Computed density and lattice parameter a for crystals of space group P-62m that contain germanium

For this table we took 12 crystals of space group P-62m that contain germanium and ran SevenNet-0 calculations in SevenNet 0.13.0 to get their density and lattice parameter a. Unlike the other columns, the mean atomic mass needed no calculation, since the formula fixed it.

```
crystal      mean atomic mass (u)  density (g/cm³)   a (Å)
V10Si3Ge3                    50.7             6.14  7.1900
PdWGe                       121.0            13.20  6.2905
HfRhGe                      118.0            11.76  6.6796
ScRhGe                       73.5             7.28  6.7657
ScFeGe                       57.8             6.00  6.4937
HfFeGe                      102.3            11.11  6.4902
ScCuGe                       60.4             6.11  6.5349
Pt6SiGe2                    149.3            15.88  6.6475
HfMnGe                      102.0            10.55  6.6234
Zr3Co3Si2Ge                  64.4             7.04  6.3311
Hf3Fe3Ge2Pb                 117.3            11.78  6.5352
ScRuGe                       72.9             7.39  7.0353
```

There was a rough trend: a higher density tended to come with a higher mean atomic mass. V10Si3Ge3 and ScFeGe were among the cases that broke the trend. With 6.14 g/cm³, V10Si3Ge3 had a density that was higher than the 6.00 g/cm³ of ScFeGe, and still its mean atomic mass of 50.7 u was lower than the 57.8 u of ScFeGe. When we split the table, the 4 crystals that contain scandium averaged a density of 6.70 g/cm³ and the rest one of 10.93 g/cm³. The highest density in the table belonged to Pt6SiGe2 (15.88 g/cm³), and the lowest density belonged to ScFeGe (6.00 g/cm³).